### Calculated Debye temperature and bulk modulus for crystals of space group P-4m2

The table below lists Debye temperature and bulk modulus for 13 crystals of space group P-4m2, calculated with SevenNet-l3i5 in SevenNet. The mean atomic mass in the table is not a result of the calculations. It follows directly from the chemical formula.

```
crystal        elastic Debye temperature (K)  mean atomic mass (u)  bulk modulus (GPa)
Ba3Sr3GaBiO2                           170.9                    99               28.99
AlTlSb2                                140.1                   119               37.07
InTlAs2                                170.1                   117               40.99
In2SbP                                 210.9                    96               44.35
AlInAs2                                265.6                    73               57.45
Ga2SbP                                 282.9                    73               57.56
Al2SbP                                 334.8                    52               61.89
MnBeSe2                                290.9                    55               70.17
CdCuO2                                 285.1                    52               82.21
Si2GeC                                 464.2                    35              108.12
Y2O3                                   389.7                    45              115.97
MnFeCo3Ni3                             472.0                    58              196.03
Hf4Si2GeSnO16                          471.9                    51              200.93
```

In general, the bulk modulus is higher where the Debye temperature is higher. Al2SbP and CdCuO2 do not follow the tendency. The Debye temperature is 334.8 K for Al2SbP and 285.1 K for CdCuO2, so higher for Al2SbP, while the bulk modulus of Al2SbP (61.89 GPa) is lower than that of CdCuO2 (82.21 GPa). Along Al2SbP 334.8 K, Ga2SbP 282.9 K, In2SbP 210.9 K, where a single element moves down its group, the Debye temperature decreases from each member to the next.